Crystals of space group R-3m: minimum direct gap and maximum zone-centre phonon frequency without LO shift

Listed: minimum direct gap and maximum zone-centre phonon frequency without LO shift of 16 crystals of space group R-3m, computed with LDA in SIESTA. The mean atomic mass is given by the chemical formula alone and was not calculated.

```
crystal,mean atomic mass (u),minimum direct gap (eV),"max. phonon at Γ, no LO shift (cm⁻¹)"
CaP2C,28.5,0.5,1296.6
CdPbS2,95.9,1.1,260.5
YAlN2,36.0,2.0,633.9
CdCN2,38.1,2.6,2072.8
CaZrN2,39.8,0.9,618.7
NaN3,16.3,4.1,2199.0
AuIrS2,113.3,1.3,473.2
InAgO2,63.7,1.1,625.6
MgAl2Se4,56.3,1.1,476.8
MgZnS2,38.5,2.2,469.6
Zn3CdCl8,49.3,4.0,272.9
AuIrSe2,136.8,0.9,284.2
As2S3,49.2,0.3,342.2
CaAs2C,50.5,0.5,1107.3
YGaN2,46.7,2.1,598.7
ScInN2,46.9,2.7,594.1
```

Where the mean atomic mass is higher, the maximum zone-centre phonon frequency without LO shift is usually lower. Against this trend, the maximum zone-centre phonon frequency without LO shift of InAgO2 (625.6 cm⁻¹) is higher than that of MgZnS2 (469.6 cm⁻¹), even though the mean atomic mass of InAgO2 (63.7 u) is higher than that of MgZnS2 (38.5 u). A further exception is found for AuIrS2 and Zn3CdCl8: AuIrS2 has the higher mean atomic mass (113.3 u against 49.3 u), yet its maximum zone-centre phonon frequency without LO shift is higher than that of Zn3CdCl8 (473.2 cm⁻¹ against 272.9 cm⁻¹).